Listed below are effective electron mass, mean nearest-neighbour distance, density and band gap for 9 crystals that contain lead. None of the values is measured, since all come from PBEsol+D3 calculations in SIESTA.

| crystal | structure | electron mass (mₑ) | mean nearest-neighbour distance (Å) | density (g/cm³) | band gap (eV) |
|---|---|---|---|---|---|
| MgPb3I8 | P2/m | 0.37 | 3.0920 | 6.0 | 2.45 |
| Cs2PbO3 | Cmc2_1 | 0.46 | 2.3817 | 6.7 | 1.51 |
| Cd2PbS3 | I-4m2 | 0.28 | 2.5569 | 5.4 | 1.33 |
| SiPbCS | R3m | 0.26 | 2.0394 | 5.4 | 0.46 |
| ZnPbI4 | P3m1 | 0.40 | 3.0236 | 6.3 | 1.37 |
| CaPb2O5 | C2/c | 0.19 | 2.1291 | 7.3 | 0.39 |
| CdPbI4 | P3m1 | 0.43 | 3.0905 | 6.2 | 1.82 |
| Mg3PbF8 | Pm-3m | 0.74 | 2.2344 | 5.0 | 4.06 |
| KPbF3 | cubic perovskite | 0.74 | 2.5625 | 4.8 | 2.68 |

The data show a tendency for the band gap and the effective electron mass to move together. A crystal with a larger band gap mostly has a larger effective electron mass. MgPb3I8 runs against this tendency when compared with Cs2PbO3. Its band gap is larger, with 2.45 eV as opposed to 1.51 eV. Its effective electron mass, however, is smaller, with 0.37 mₑ as opposed to 0.46 mₑ.

Measured band gaps are usually larger than those obtained with PBEsol+D3.